Calculated volume per atom and density for crystals of space group P3m1

This table collects calculated volume per atom and density for 13 crystals of space group P3m1. The calculations used r2SCAN+rVV10 and were carried out in the unnamed code. No calculation is needed for the mean atomic mass, which is fixed by the formula.

```
crystal     volume per atom (Å³)  mean atomic mass (u)  density (g/cm³)
AlIn2Sb3                  32.741                103.65            5.257
ScInGe2Te5                28.848                104.78            6.031
In8MoSe6S                 27.943                 95.02            5.647
Zn5CdSe6                  23.367                 76.09            5.407
Pt2TeSeS2                 20.834                110.14            8.779
Zn5CdS6                   20.231                 52.64            4.321
TaWC                      13.002                125.60           16.041
ZnSiGe2O5                 12.672                 35.41            4.640
AlB5Sb2N4                 12.305                 31.72            4.280
AlB5P2N4                  12.117                 16.58            2.273
AlB5As2N4                 10.962                 23.91            3.622
HfNbV2N4                   9.779                 53.66            9.112
Ti2VCN2                    9.293                 31.12            5.560
```

- The mean atomic mass mostly increases along with the volume per atom, with some exceptions.
- In8MoSe6S is an exception to this: its volume per atom is larger than that of TaWC (27.943 Å³ against 13.002 Å³), yet its mean atomic mass is lower (95.02 u against 125.60 u).
- AlB5Sb2N4 and HfNbV2N4 also run against the tendency. The volume per atom of AlB5Sb2N4 is larger, at 12.305 Å³ compared with 9.779 Å³, but its mean atomic mass, 31.72 u, is lower than that of HfNbV2N4 (53.66 u).
- Of the crystals in the table, AlIn2Sb3 has the largest volume per atom, at 32.741 Å³, and Ti2VCN2 has the smallest volume per atom, at 9.293 Å³.